Computed mean nearest-neighbour distance, maximum atomic spin moment and density for crystals of space group Pmmm

Here are the mean nearest-neighbour distance, maximum atomic spin moment and density I calculated for 15 crystals of space group Pmmm, using PBEsol as implemented in VASP.

```
crystal	mean nearest-neighbour distance (Å)	max. spin moment of an atom (μB)	density (g/cm³)
MnGe3S4	2.61	4.23	4.5
MnCoNi3Pt3	2.56	3.38	14.5
MnCoCuPt	2.56	3.21	12.5
Mn3CoNi8	2.46	3.08	9.0
Fe3Ni8Pt	2.47	2.90	10.4
Fe6Co5Pt	2.43	2.75	10.0
FeNi5	2.45	2.64	9.2
FePt2Mo	2.65	2.63	15.9
FeNi2	2.45	2.60	9.0
ErTiC4	1.84	2.35	7.9
CrFeNi2	2.43	2.27	8.7
Mn2Al4CoCu	2.50	2.06	5.7
Hf3VO8	2.11	1.05	9.8
CoNi2W	2.43	0.54	12.9
V3RuO8	1.89	0.24	5.4
```

The maximum atomic spin moment ranges from 0.24 μB for V3RuO8 up to 4.23 μB for MnGe3S4. The maximum atomic spin moment and the mean nearest-neighbour distance broadly go together here, so that a larger maximum atomic spin moment usually comes with a larger mean nearest-neighbour distance. Not every pair fits, though. Fe6Co5Pt has a maximum atomic spin moment of 2.75 μB and Mn2Al4CoCu one of 2.06 μB, so Fe6Co5Pt is the one with the larger maximum atomic spin moment, and still its mean nearest-neighbour distance of 2.43 Å is smaller than the 2.50 Å of Mn2Al4CoCu. It is worth remembering that some of these crystals exist only on paper, and calculations of this kind don't show whether all of them can be made.